Calculated values (SevenNet-0, SevenNet 0.13.0) of the change in volume per atom and distance to the site's neighbours are listed for 9 point defects in crystals that contain phosphorus.

| crystal | crystal structure | defect | change in volume (%) | mean distance to neighbours (Å) |
|---|---|---|---|---|
| ZnSnP2 | I-42d | Pt-doped, cell of 40 atoms | -1.7 | 2.345 |
| Li2PNO6 | R32 | Mg-doped, cell of 40 atoms | -0.7 | 2.130 |
| Al6SbAs2P3 | P3m1 | 25% Si | 0.0 | 2.446 |
| KMgP | P4/nmm | Ba-doped, cell of 24 atoms | 0.6 | 3.615 |
| Ta2Nb2AsP3 | C2 | 16.7% Si | 0.8 | 2.615 |
| MgPt5P | P4/mmm | As-doped, cell of 28 atoms | 1.3 | 2.519 |
| ZnPt5P | P4/mmm | Se-doped, cell of 28 atoms | 1.7 | 2.581 |
| In5AsP4 | R3m | 25% S | 1.9 | 2.670 |
| MgGeP2 | I-42d | 12.5% Pb | 2.7 | 2.621 |

The distance to the site's neighbours is largest for Ba-doped KMgP (3.615 Å) and smallest for Mg-doped Li2PNO6 (2.130 Å). The change in volume per atom tends to be larger where the distance to the site's neighbours is larger. An exception: the distance to the site's neighbours of Ba-doped KMgP is larger than that of Se-doped ZnPt5P (3.615 Å against 2.581 Å), but its change in volume per atom is smaller (0.6 % against 1.7 %). Ta2Nb2AsP3 with 16.7% Si and MgGeP2 with 12.5% Pb have nearly the same distance to the site's neighbours (2.615 Å and 2.621 Å) but clearly different changes in volume per atom: 0.8 % and 2.7 %. The 3 crystals that contain magnesium have a mean distance to the site's neighbours of 2.918 Å, the others one of 2.465 Å.